Mean nearest-neighbour distance and bulk modulus across crystals with the cubic Laves structure

For 9 crystals with the cubic Laves structure, the mean nearest-neighbour distance and bulk modulus were computed at the PBE level with GPAW. The table gives the results.

| crystal | mean nearest-neighbour distance (Å) | bulk modulus (GPa) |
|---|---|---|
| Au2Bi | 3.03 | 102 |
| ScAl2 | 2.84 | 88 |
| Au2Pb | 3.04 | 86 |
| YAl2 | 2.94 | 80 |
| LaAl2 | 3.05 | 67 |
| CaAl2 | 3.00 | 56 |
| CsP2 | 3.13 | 41 |
| CsBi2 | 3.67 | 28 |
| CsZn2 | 3.40 | 13 |

The table shows a tendency for the mean nearest-neighbour distance to drop as the bulk modulus rises. Au2Bi and YAl2 go against this tendency. Au2Bi has the higher bulk modulus (102 GPa against 80 GPa), yet its mean nearest-neighbour distance, 3.03 Å, is larger than that of YAl2, 2.94 Å. The mean nearest-neighbour distance increases throughout the series ScAl2 2.84 Å, YAl2 2.94 Å, LaAl2 3.05 Å, in which only one element changes down a group. At the top of the mean nearest-neighbour distance range stands CsBi2 with 3.67 Å. At the bottom stands ScAl2 with 2.84 Å.